We calculate band gaps for 10 crystals of space group R3m that contain oxygen with HSE06, running Quantum ESPRESSO, and list the results below. We take structures that were relaxed beforehand with PBEsol, not with the method of these calculations. The mean atomic mass follows from the formula of each crystal and is no output of the calculations.

```json
[
  {"crystal": "KPCO", "mean atomic mass (u)": 25, "band gap (eV)": 4.29},
  {"crystal": "RbBrO3", "mean atomic mass (u)": 43, "band gap (eV)": 5.07},
  {"crystal": "Rb2IBrO6", "mean atomic mass (u)": 47, "band gap (eV)": 4.29},
  {"crystal": "LiCNO", "mean atomic mass (u)": 12, "band gap (eV)": 6.20},
  {"crystal": "RbIO3", "mean atomic mass (u)": 52, "band gap (eV)": 3.46},
  {"crystal": "CaTiO3", "mean atomic mass (u)": 27, "band gap (eV)": 3.88},
  {"crystal": "AgCNO", "mean atomic mass (u)": 37, "band gap (eV)": 3.18},
  {"crystal": "NaCNO", "mean atomic mass (u)": 16, "band gap (eV)": 5.88},
  {"crystal": "SrTiO3", "mean atomic mass (u)": 37, "band gap (eV)": 3.43},
  {"crystal": "KCNO", "mean atomic mass (u)": 20, "band gap (eV)": 5.78}
]
```

We see a general tendency for a higher mean atomic mass to go with a smaller band gap. Not every pair follows the pattern. For RbBrO3 and CaTiO3, the mean atomic masses are 43 u and 27 u, so RbBrO3 has the higher mean atomic mass, yet the band gaps are 5.07 eV and 3.88 eV, and the band gap of RbBrO3 is the larger one.